Below are 10 crystals that contain potassium. Their effective hole mass and band gap come from r2SCAN calculations carried out in VASP.

| crystal | hole mass (mₑ) | band gap (eV) |
|---|---|---|
| KNaBr2 (P-3m1) | 1.2 | 4.90 |
| KYZr2O6 (Amm2) | 1.7 | 4.20 |
| KTlBr2 (P-3m1) | 1.1 | 3.71 |
| KAs4BrO6 (P6/mmm) | 1.1 | 3.53 |
| KPb2Br5 (I4/mcm) | 1.4 | 3.38 |
| Cs2KSbI6 (Fm-3m) | 3.5 | 2.61 |
| KGe2Br5 (I4/mcm) | 2.1 | 2.31 |
| KLaGeO4 (P4/nmm) | 1.8 | 2.10 |
| KNa3In4Te8 (P422) | 0.5 | 1.08 |
| KHf2BiS6 (P4/mmm) | 0.6 | 0.49 |

Among these crystals, KNa3In4Te8 has the smallest effective hole mass, 0.5 mₑ, while that of Cs2KSbI6 is largest, 3.5 mₑ. No clear link between band gap and effective hole mass can be seen in these values.